**Calculated defect formation energy and maximum shift of a host atom for lithium interstitials in crystals that contain oxygen**

Values of defect formation energy and maximum shift of a host atom for 19 lithium interstitials in crystals that contain oxygen. They were calculated in MACE with MACE-MPA-0+D3(BJ).

| crystal | crystal structure | defect | defect formation energy (eV) | max. shift of a host atom (Å) |
|---|---|---|---|---|
| SnSiO4 | P2 | Li interstitial, cell of 37 atoms | -3.3 | 0.345 |
| TaSbO5 | Amm2 | Li interstitial, cell of 29 atoms | -2.7 | 0.154 |
| NaLiNb2O6 | R3 | Li interstitial, cell of 41 atoms | -2.0 | 0.411 |
| ZrTi3O8 | Cm | Li interstitial, cell of 37 atoms | -1.9 | 0.104 |
| Li2NbSbO6 | R3 | Li interstitial, cell of 41 atoms | -1.8 | 0.457 |
| MgZnCdO3 | P3m1 | Li interstitial, cell of 37 atoms | -1.3 | 0.213 |
| CdH2O2 | P-3m1 | Li interstitial, cell of 31 atoms | -1.3 | 0.849 |
| Zn3CdO4 | P3m1 | Li interstitial, cell of 33 atoms | -1.1 | 0.144 |
| AlGaIn2O6 | R3 | Li interstitial, cell of 41 atoms | -0.8 | 0.397 |
| GeO2 | P4_2/mnm | Li interstitial, cell of 25 atoms | -0.8 | 0.166 |
| SiGeSn2O8 | I-4 | Li interstitial, cell of 25 atoms | -0.8 | 0.263 |
| Li2CuO2 | Immm | Li interstitial, cell of 26 atoms | -0.7 | 0.276 |
| Zn2SiO4 | I-42d | Li interstitial, cell of 29 atoms | -0.3 | 0.260 |
| Zr2HfTiO8 | Pm | Li interstitial, cell of 25 atoms | -0.1 | 0.208 |
| LuYTa2O8 | P2 | Li interstitial, cell of 25 atoms | 0.0 | 0.212 |
| Na7Al3O8 | P-1 | Li interstitial, cell of 37 atoms | 0.2 | 1.434 |
| ZrHf3O8 | I-42m | Li interstitial, cell of 25 atoms | 0.5 | 0.139 |
| Si3GeO8 | Cmmm | Li interstitial, cell of 25 atoms | 0.7 | 0.157 |
| MgZnO2 | R-3m | Li interstitial, cell of 29 atoms | 1.5 | 0.338 |

Sorting by maximum shift of a host atom does not put the defect formation energy in any clear order. The Li interstitial in Na7Al3O8 has the largest maximum shift of a host atom in the table, 1.434 Å. The Li interstitial in ZrTi3O8 has the smallest maximum shift of a host atom, 0.104 Å. Similar maximum shift of a host atom does not mean similar defect formation energy here. The Li interstitial in TaSbO5 and the Li interstitial in Si3GeO8 have 0.154 Å and 0.157 Å, but -2.7 eV and 0.7 eV. Neutral defects only. Atoms added or removed come from or go to the pure elements.